We begin with a table of 8 crystals that contain germanium and their formation energy, density and volume per atom. The values come from calculations with PET-OMat-S, carried out in UPET. The column with the mean atomic mass is not calculated. Its values follow from the formula of each crystal.

```
crystal,mean atomic mass (u),formation energy (eV/atom),density (g/cm³),volume per atom (Å³)
NiPtGe2 (Pmc2_1),99.76,-0.38,10.9,15.23
TiTa2VGe4 (P2/m),93.90,-0.06,9.0,17.41
RuGe (NiAs type),86.85,-0.11,9.2,15.64
CoPdGe (P4/nmm),79.33,-0.32,9.5,13.86
TiGe2 (Fddd),64.38,-0.43,6.6,16.19
NiMoSiGe (P2_1/m),63.84,-0.23,7.3,14.47
Si2Ge3 (Cm),54.81,0.02,4.1,22.30
CrGe2S3 (Immm),48.91,-0.25,4.3,18.70
```

There is a tendency in the table for the density to be lower where the volume per atom is larger. The tendency is not without exceptions. Compare RuGe with NiMoSiGe: the volume per atom of RuGe, 15.64 Å³, is larger than the 14.47 Å³ of NiMoSiGe, and yet the density of RuGe, 9.2 g/cm³, is higher than that of NiMoSiGe, 7.3 g/cm³. The mean atomic mass of RuGe is 86.85 u, while that of NiMoSiGe is 63.84 u. Because density is mean atomic mass over volume per atom, this larger mass is what makes RuGe the denser of the two, despite its larger volume per atom. Among the crystals in the table, Si2Ge3 has the largest volume per atom (22.30 Å³), and CoPdGe has the smallest volume per atom (13.86 Å³).